Calculated band gap and surface energy of films with (11-20) faces

The following table contains calculated values of the band gap and surface energy for 8 films with (11-20) faces. The calculations were carried out in GPAW 26.7.0 with PBE.

| crystal | crystal structure | film | band gap (eV) | surface energy (J/m²) |
|---|---|---|---|---|
| MgIn2N2(11-20) | R-3m | 5.0 Å | 0.0 | 1.15 |
| NbSiC2(11-20) | R3m | 4.8 Å | 0.0 | 1.75 |
| ScGaAu(11-20) | P6_3mc | 8.9 Å | 0.0 | 1.34 |
| GaSe(11-20) | NiAs type | 3.8 Å | 0.0 | 0.15 |
| CaMg(11-20) | R-3m | 7.4 Å | 0.0 | 0.49 |
| Al4CuIr(11-20) | R-3m | 8.3 Å | 0.0 | 1.36 |
| CsKPtBr3Cl3(11-20) | R3m | 3.7 Å | 2.0 | 0.09 |
| RbClO3(11-20) | R3m | 12.1 Å | 5.2 | 0.11 |

A larger band gap tends to go with a lower surface energy in this table. An exception is found in RbClO3(11-20) and CsKPtBr3Cl3(11-20): RbClO3(11-20) has the larger band gap of the two (5.2 eV against 2.0 eV), yet its surface energy is higher than that of CsKPtBr3Cl3(11-20) (0.11 J/m² against 0.09 J/m²). Of the crystals listed, NbSiC2(11-20) has the highest surface energy, at 1.75 J/m², and CsKPtBr3Cl3(11-20) the lowest, at 0.09 J/m².